Films with (11-20) faces, with calculated ionisation energy, surface energy and electron affinity

This table holds calculated ionisation energy, surface energy and electron affinity for 7 films with (11-20) faces. The method was PBE, and the program ABINIT.

| crystal | crystal structure | film | ionisation energy (eV) | surface energy (J/m²) | electron affinity (eV) |
|---|---|---|---|---|---|
| Bi(11-20) | R-3m | 6.9 Å | 4.435 | 0.4 | 4.3 |
| Al5Sb2P3(11-20) | R3m | 6.1 Å | 5.098 | 0.7 | 5.0 |
| KCaCO3F(11-20) | P-6m2 | 5.2 Å | 5.596 | 0.4 | 1.7 |
| ZnCdHgSe3(11-20) | P3m1 | 8.6 Å | 5.605 | 0.2 | 4.5 |
| GaAlP2(11-20) | P3m1 | 9.7 Å | 5.629 | 0.7 | 4.0 |
| Al5AsP4(11-20) | R3m | 7.8 Å | 5.655 | 0.8 | 4.3 |
| Al2O3(11-20) | R-3 | 7.3 Å | 7.258 | 1.7 | 3.7 |

The ionisation energy ranges from 4.435 eV for Bi(11-20) to 7.258 eV for Al2O3(11-20). The data show that a higher ionisation energy is usually found alongside a higher surface energy. One departure from this concerns Al5Sb2P3(11-20) and ZnCdHgSe3(11-20). Although the surface energy of Al5Sb2P3(11-20) is higher, at 0.7 J/m² against 0.2 J/m², its ionisation energy is lower, at 5.098 eV against 5.605 eV.